# Calculated values of band gaps for crystals of three elements

The table lists the band gaps of 12 crystals of three elements, calculated with r2SCAN in the unnamed code. The mean atomic mass follows from the formula alone and does not depend on the calculations.

```
crystal           structure  band gap (eV)  mean atomic mass (u)
BeSO4                   I-4            7.9                 17.51
LiBH4                  Ama2            6.0                  3.63
Bi4Ge3O12             I-43d            4.2                 65.57
CrBrO                  Pmmn            2.2                 49.30
KGeF3      cubic perovskite            2.0                 33.74
LuCuSe2                R-3m            1.3                 99.11
EuCd2P2               P-3m1            0.1                 87.75
BaZn2As2             I4/mmm            0.0                 83.59
EuZn2Sb2              P-3m1            0.0                105.25
BaMnGe               P4/nmm            0.0                 88.30
Ti3SiC2            P6_3/mmc            0.0                 32.62
EuCd2As2              P-3m1            0.0                105.32
```

A higher mean atomic mass is, in most cases, accompanied by a smaller band gap. LuCuSe2 departs from this trend. Its mean atomic mass is higher than that of Ti3SiC2 (99.11 u against 32.62 u), yet its band gap is larger (1.3 eV against 0.0 eV). A second exception is found for Bi4Ge3O12 and KGeF3. Bi4Ge3O12 has the higher mean atomic mass of the two (65.57 u against 33.74 u), yet its band gap is larger than that of KGeF3 (4.2 eV against 2.0 eV).